## Lattice parameter a and formation energy, calculated for crystals of space group I4mm that contain silicon

The table lists the lattice parameter a and formation energy of 12 crystals of space group I4mm that contain silicon, calculated with PBEsol in CP2K. The mean atomic mass is fixed by the formula and does not depend on the calculations.

| crystal | mean atomic mass (u) | a (Å) | formation energy (eV/atom) |
|---|---|---|---|
| CoW2Si3Ge3 | 81 | 3.2640 | -0.075 |
| VW2Si3Ge3 | 80 | 3.2461 | -0.215 |
| TaW2Si3Ge3 | 95 | 3.2870 | -0.220 |
| NbW2Si3Ge3 | 85 | 3.2880 | -0.247 |
| VSiGe | 51 | 3.1947 | -0.320 |
| TaSiGe | 94 | 3.3242 | -0.356 |
| MoSiGe | 66 | 3.2651 | -0.387 |
| CoNiRuSi6 | 43 | 3.8048 | -0.436 |
| CoPtRuSi6 | 58 | 3.8554 | -0.452 |
| LaCo2SiGe | 71 | 3.9832 | -0.622 |
| SrPtSi3 | 73 | 4.3087 | -0.742 |
| LaRhSi3 | 65 | 4.2683 | -0.866 |

Of all the entries, SrPtSi3 has the largest lattice parameter a, at 4.3087 Å. The smallest lattice parameter a, 3.1947 Å, is found for VSiGe. On the whole, the formation energy falls as the lattice parameter a rises. CoW2Si3Ge3 and VSiGe run against this: CoW2Si3Ge3 has the larger lattice parameter a (3.2640 Å against 3.1947 Å), yet its formation energy is higher, -0.075 eV/atom against -0.320 eV/atom. The mean lattice parameter a is 3.3565 Å over the 8 crystals that contain germanium and 4.0593 Å over the remainder. The lattice parameter a shows no steady trend down the group: VW2Si3Ge3 3.2461 Å, NbW2Si3Ge3 3.2880 Å, TaW2Si3Ge3 3.2870 Å.